### Minimum direct gap, density and volume per atom across crystals of space group P-4m2 that contain oxygen

Take 10 crystals of space group P-4m2 that contain oxygen. Their minimum direct gap, density and volume per atom were worked out with r2SCAN in the unnamed code, and that is what the table shows. Unlike the other columns, the mean atomic mass follows from the formula alone.

| crystal | mean atomic mass (u) | minimum direct gap (eV) | density (g/cm³) | volume per atom (Å³) |
|---|---|---|---|---|
| NbBiO4 | 60.98 | 1.1 | 8.12 | 12.47 |
| HfSn3O8 | 55.22 | 2.2 | 8.08 | 11.35 |
| LaNbO4 | 49.30 | 2.4 | 6.49 | 12.61 |
| Cd2SeO | 79.95 | 0.5 | 6.25 | 21.25 |
| Zn3CdO4 | 46.57 | 0.7 | 6.05 | 12.79 |
| NbAlO4 | 30.65 | 2.6 | 5.18 | 9.83 |
| ZrSiO4 | 30.55 | 3.3 | 4.91 | 10.34 |
| Y2O3 | 45.16 | 2.1 | 4.79 | 15.64 |
| ZrSi3O8 | 25.29 | 5.2 | 2.12 | 19.82 |
| TiSi3O8 | 21.68 | 4.8 | 1.94 | 18.58 |

NbBiO4 comes out with the highest density in the table, 8.12 g/cm³, while TiSi3O8 has the lowest, 1.94 g/cm³. There is a tendency here: where the density is higher, the mean atomic mass is usually higher too. Compare HfSn3O8 with Cd2SeO. The density is higher for HfSn3O8 (8.08 g/cm³ against 6.25 g/cm³), but the mean atomic mass of HfSn3O8 is lower (55.22 u against 79.95 u). You might expect the heavier atoms of Cd2SeO to make it the denser of the two, but each atom there occupies 21.25 Å³, compared with 11.35 Å³ in HfSn3O8, and that is why Cd2SeO comes out less dense. Of the crystals here, 3 contain silicon. Their mean density is 2.99 g/cm³, against 6.42 g/cm³ for the others.